## Calculated work function, mean nearest-neighbour distance and density of states near the Fermi level for films with (100) faces

Below you'll find work function, mean nearest-neighbour distance and density of states near the Fermi level for 16 films with (100) faces. These are calculated values. I used VASP 6.6.1 with LDA.

```json
[
  {"crystal": "VO2(100)", "crystal structure": "rutile", "film": "11.3 Å", "work function (eV)": 6.0, "mean nearest-neighbour distance (Å)": 1.827, "DOS within 0.2 eV of the Fermi level (states/eV per atom)": 0.649},
  {"crystal": "PdSe2(100)", "crystal structure": "Pa-3", "film": "6.2 Å", "work function (eV)": 5.2, "mean nearest-neighbour distance (Å)": 2.455, "DOS within 0.2 eV of the Fermi level (states/eV per atom)": 0.252},
  {"crystal": "Co3Pd4(100)", "crystal structure": "C2/m", "film": "15.7 Å", "work function (eV)": 5.1, "mean nearest-neighbour distance (Å)": 2.490, "DOS within 0.2 eV of the Fermi level (states/eV per atom)": 1.165},
  {"crystal": "NiCu4(100)", "crystal structure": "C2/m", "film": "10.7 Å", "work function (eV)": 5.0, "mean nearest-neighbour distance (Å)": 2.429, "DOS within 0.2 eV of the Fermi level (states/eV per atom)": 0.482},
  {"crystal": "LuNi2B2C(100)", "crystal structure": "I4/mmm", "film": "3.4 Å", "work function (eV)": 4.8, "mean nearest-neighbour distance (Å)": 1.779, "DOS within 0.2 eV of the Fermi level (states/eV per atom)": 0.500},
  {"crystal": "Ru5Si3(100)", "crystal structure": "Pbam", "film": "10.4 Å", "work function (eV)": 4.8, "mean nearest-neighbour distance (Å)": 2.377, "DOS within 0.2 eV of the Fermi level (states/eV per atom)": 0.882},
  {"crystal": "MgSn(100)", "crystal structure": "Pmmn", "film": "7.1 Å", "work function (eV)": 4.6, "mean nearest-neighbour distance (Å)": 2.823, "DOS within 0.2 eV of the Fermi level (states/eV per atom)": 0.404},
  {"crystal": "WMoSi4(100)", "crystal structure": "C2/m", "film": "3.9 Å", "work function (eV)": 4.6, "mean nearest-neighbour distance (Å)": 2.480, "DOS within 0.2 eV of the Fermi level (states/eV per atom)": 1.177},
  {"crystal": "Al2W(100)", "crystal structure": "Cmmm", "film": "5.5 Å", "work function (eV)": 4.6, "mean nearest-neighbour distance (Å)": 2.656, "DOS within 0.2 eV of the Fermi level (states/eV per atom)": 0.800},
  {"crystal": "Sn(100)", "crystal structure": "I4_1/amd", "film": "8.7 Å", "work function (eV)": 4.5, "mean nearest-neighbour distance (Å)": 2.977, "DOS within 0.2 eV of the Fermi level (states/eV per atom)": 0.544},
  {"crystal": "AlNi4Si3(100)", "crystal structure": "–", "film": "10 Å, Al at the surface", "work function (eV)": 4.3, "mean nearest-neighbour distance (Å)": 2.260, "DOS within 0.2 eV of the Fermi level (states/eV per atom)": 0.434},
  {"crystal": "NbW(100)", "crystal structure": "Cmmm", "film": "6.4 Å", "work function (eV)": 4.2, "mean nearest-neighbour distance (Å)": 2.631, "DOS within 0.2 eV of the Fermi level (states/eV per atom)": 1.806},
  {"crystal": "CoAuPb4(100)", "crystal structure": "I422", "film": "6.9 Å", "work function (eV)": 3.9, "mean nearest-neighbour distance (Å)": 2.651, "DOS within 0.2 eV of the Fermi level (states/eV per atom)": 0.615},
  {"crystal": "Ti3MoN2(100)", "crystal structure": "Imm2", "film": "4.1 Å", "work function (eV)": 3.7, "mean nearest-neighbour distance (Å)": 2.018, "DOS within 0.2 eV of the Fermi level (states/eV per atom)": 0.808},
  {"crystal": "Hf2Si(100)", "crystal structure": "I4/mcm", "film": "12.9 Å", "work function (eV)": 3.2, "mean nearest-neighbour distance (Å)": 2.668, "DOS within 0.2 eV of the Fermi level (states/eV per atom)": 0.640},
  {"crystal": "TiSi(100)", "crystal structure": "Pnma", "film": "12.8 Å", "work function (eV)": 3.2, "mean nearest-neighbour distance (Å)": 2.433, "DOS within 0.2 eV of the Fermi level (states/eV per atom)": 0.537}
]
```

Of all these crystals, NbW(100) has the highest density of states near the Fermi level and PdSe2(100) the lowest. The values are 1.806 states/eV per atom and 0.252 states/eV per atom. I looked for a relation between density of states near the Fermi level and work function. In this table there isn't a clear one. The mean density of states near the Fermi level is 1.261 states/eV per atom for the 3 crystals that contain tungsten. For all others it is 0.609 states/eV per atom.